Calculated mean nearest-neighbour distance, formation energy, band gap and density of crystals of space group I-4 that contain selenium

Calculations with PBE, run in VASP, provide the mean nearest-neighbour distance, formation energy, band gap and density of the 19 crystals of space group I-4 that contain selenium listed below.

| crystal | mean nearest-neighbour distance (Å) | formation energy (eV/atom) | band gap (eV) | density (g/cm³) |
|---|---|---|---|---|
| GeSnSe4 | 2.426 | -0.28 | 1.403 | 4.4 |
| K2ZnSiSe4 | 2.590 | -0.88 | 2.199 | 3.5 |
| Ag2SnPbSe4 | 2.670 | -0.28 | 0.499 | 5.7 |
| Au2GePbSe4 | 2.566 | -0.13 | 0.202 | 7.1 |
| Cu2HgSiSe4 | 2.416 | -0.27 | 0.000 | 5.9 |
| TiSnSe4 | 2.442 | -0.58 | 0.535 | 4.2 |
| Li2CdSiSe4 | 2.422 | -0.83 | 2.314 | 3.9 |
| KIn2AgSe4 | 2.710 | -0.61 | 0.544 | 4.5 |
| BaCoSnSe4 | 2.592 | -0.69 | 0.545 | 4.8 |
| ZnAlInSe4 | 2.471 | -0.71 | 1.474 | 4.7 |
| Zn4TeSe2S | 2.448 | -0.65 | 1.151 | 5.0 |
| LiIn2CuSe4 | 2.513 | -0.66 | 0.413 | 4.9 |
| ZrHfSiGeSe8 | 2.474 | -0.63 | 0.000 | 6.0 |
| AlGaAg2Se4 | 2.492 | -0.54 | 0.645 | 5.1 |
| In2CuAgSe4 | 2.529 | -0.43 | 0.000 | 5.5 |
| CaLa4CdSe8 | 2.946 | -1.79 | 1.286 | 6.0 |
| Ga2CdSe4 | 2.489 | -0.62 | 1.329 | 5.0 |
| Cu2GePbSe4 | 2.522 | -0.23 | 0.000 | 5.7 |
| GaCuBSe4 | 2.192 | -0.26 | 0.000 | 5.2 |

ZrHfSiGeSe8 and Ga2CdSe4 have nearly the same formation energy, -0.63 eV/atom and -0.62 eV/atom, yet their band gaps differ clearly, at 0.000 eV and 1.329 eV. A higher formation energy is usually accompanied by a smaller band gap in this table. An exception is GeSnSe4 compared with LiIn2CuSe4. Its formation energy is higher: -0.28 eV/atom versus -0.66 eV/atom. Its band gap is larger: 1.403 eV versus 0.413 eV. The 3 crystals that contain cadmium have a mean band gap of 1.643 eV, compared with 0.601 eV for the others.

As is usual for PBE, the calculated band gaps are likely smaller than measured ones.